# Density and volume per atom of crystals of space group I4/mmm

Using the unnamed code with PBE, the density and volume per atom were calculated for 19 crystals of space group I4/mmm. The table below shows what came out. The mean atomic mass in the table comes from the formula of each crystal, not from the calculations.

```
crystal,density (g/cm³),volume per atom (Å³),mean atomic mass (u)
K2Sb,2.8,39.4,66.7
MgZn4O,4.8,17.5,50.3
ScRu3,9.5,15.2,87.0
Pb5Te2Se3,7.9,32.3,152.8
ZnS2,3.9,18.2,43.2
Re3Pb,19.0,16.7,191.5
Zn2Cu,7.9,13.6,64.8
BaHf3H2,10.4,17.9,112.5
Y3F2,4.5,22.7,60.9
SrZr2O3,4.7,18.7,53.0
GaB,5.5,12.1,40.3
Pt2C,17.7,12.6,134.1
Ta2N,15.8,13.2,125.3
Ti2SnTe3,5.4,30.5,99.5
Cd2HgO3,9.3,14.0,78.9
Na3TlCl4,3.2,27.0,51.9
TaSi5B2,4.1,17.3,42.9
Rb4SbP3,2.6,44.4,69.6
BiAs2O2,6.6,19.7,78.2
```

The crystal with the largest volume per atom is Rb4SbP3 (44.4 Å³), and the one with the smallest volume per atom is GaB (12.1 Å³). There is a tendency in the table: where the volume per atom is larger, the density is usually lower. It is a tendency, not a strict law, so some crystals may not follow it. One exception is given by Pb5Te2Se3 and TaSi5B2, with values of volume per atom of 32.3 Å³ and 17.3 Å³ and values of density of 7.9 g/cm³ and 4.1 g/cm³. Here the crystal with the larger volume per atom, Pb5Te2Se3, has the higher density. The atoms of Pb5Te2Se3 have a mean mass of 152.8 u, compared with 42.9 u for TaSi5B2. This is why Pb5Te2Se3 is the denser crystal even though its atoms take up more room. Density equals the mean atomic mass divided by the volume per atom, and here the larger mass wins.